## Band gaps across crystals of two elements

For 19 crystals of two elements we have calculated the band gaps with LDA, using GPAW 26.7.0, and the results are collected in the following table. The starting point for these calculations was a set of structures already relaxed with r2SCAN+D3(BJ). We should add that the mean atomic mass does not come from the calculations, since it is fixed by the chemical formula alone.

```
crystal            band gap (eV)  mean atomic mass (u)
PtTe (R-3m)                 0.00                   161
CS2 (rutile)                2.94                    25
SeI (Aea2)                  0.91                   103
NbTe2 (C2/m)                0.00                   116
SnS2 (Fd-3m)                0.98                    61
SiTe2 (CdI2 type)           0.00                    94
SiS2 (Ibam)                 2.53                    31
MgCl2 (Pmma)                3.99                    32
AsS (wurtzite)              0.00                    53
AlCl3 (C2/m)                5.12                    33
AlSe (R3m)                  1.08                    53
CuTe (Pmmn)                 0.00                    96
Sb2S3 (C2/m)                0.94                    68
InS (C2/m)                  1.00                    73
SiS (Cmc2_1)                0.00                    30
TaTe2 (Pnma)                0.00                   145
BeS (P-3m1)                 4.89                    21
InSe (R3m)                  0.17                    97
NbTe2 (Pa-3)                0.00                   116
```

In most cases, a crystal with a larger band gap has a lower mean atomic mass, though this should be read as a tendency rather than a strict rule. The tendency does not hold for InS and SiS. With a larger band gap (1.00 eV against 0.00 eV), InS still has a higher mean atomic mass (73 u against 30 u). Among the crystals, 6 contain tellurium. Their band gap averages 0.00 eV, and that of the others averages 1.89 eV.